# Maximum atomic spin moments of crystals of space group I-4m2

For 8 crystals of space group I-4m2 we calculated the maximum atomic spin moments with RPBE in SIESTA 5.4.2, and the results are gathered in the table below. Before these calculations, all structures were relaxed with PBE. Unlike the other columns, the mean atomic mass comes straight from the formula rather than from the calculations.

| crystal | max. spin moment of an atom (μB) | mean atomic mass (u) |
|---|---|---|
| TiNbO4 | 0.474 | 34 |
| BaFeAgAs2 | 3.065 | 90 |
| Zn4CuO5 | 0.000 | 41 |
| BaFeAuAs2 | 3.029 | 108 |
| BaFeHgAs2 | 3.074 | 109 |
| BaFeCuAs2 | 2.875 | 81 |
| HfCoNiSi2 | 0.398 | 70 |
| MnFePt2 | 3.570 | 125 |

The largest maximum atomic spin moment in the table belongs to MnFePt2 (3.570 μB), and the smallest to Zn4CuO5 (0.000 μB). The maximum atomic spin moment and the mean atomic mass broadly move together here, with a larger maximum atomic spin moment typically paired with a higher mean atomic mass. The tendency does not hold for TiNbO4 and Zn4CuO5. Although the maximum atomic spin moment of TiNbO4 is larger (0.474 μB against 0.000 μB), its mean atomic mass is lower than that of Zn4CuO5 (34 u against 41 u). Moving down the group in the series BaFeCuAs2 2.875 μB, BaFeAgAs2 3.065 μB, BaFeAuAs2 3.029 μB, the maximum atomic spin moment does not change monotonically.